Distance to the site's neighbours and change in volume per atom across point defects in crystals that contain tin

This brief covers 11 point defects in crystals that contain tin. For each, it gives distance to the site's neighbours and change in volume per atom. The values come from PET-OMat-S calculations run in UPET.

```
crystal,crystal structure,defect,mean distance to neighbours (Å),change in volume (%)
PtSn2,fluorite,"Ga-doped, cell of 24 atoms",2.7677,-1.407
Si3Sn,R3m,"P-doped, cell of 28 atoms",2.4271,-0.140
SnSiO4,Cmmm,"3.12% N, +3% biaxial strain in the (010) plane",2.0753,0.191
Cs2SnI3Br3,Fmm2,8.33% S,2.4701,0.650
Si7Sn,P-4m2,"Ga-doped, cell of 32 atoms",2.4163,0.655
BaSrTiSnO6,F-43m,"Cs-doped, cell of 40 atoms",3.0188,1.252
Si4Ge2SnC3,Cm,11.1% B,1.9702,1.320
CuAgSn,I4/mmm,10% Au,2.8949,1.443
Ni3Sn2S2,R-3m,"Pb-doped, cell of 28 atoms",2.8862,1.512
Si5Sn,Imm2,20% Al,2.4930,4.652
Al4SnO8,C2/m,8.33% Pb,2.2526,4.963
```

Cs-doped BaSrTiSnO6 has the largest distance to the site's neighbours in the table: 3.0188 Å. Si4Ge2SnC3 with 11.1% B has the smallest: 1.9702 Å. There is no clear pattern between the distance to the site's neighbours and the change in volume per atom in this data. By distance to the site's neighbours, Cs2SnI3Br3 with 8.33% S and Si5Sn with 20% Al are almost equal, at 2.4701 Å and 2.4930 Å. By change in volume per atom, they are not, at 0.650 % and 4.652 %.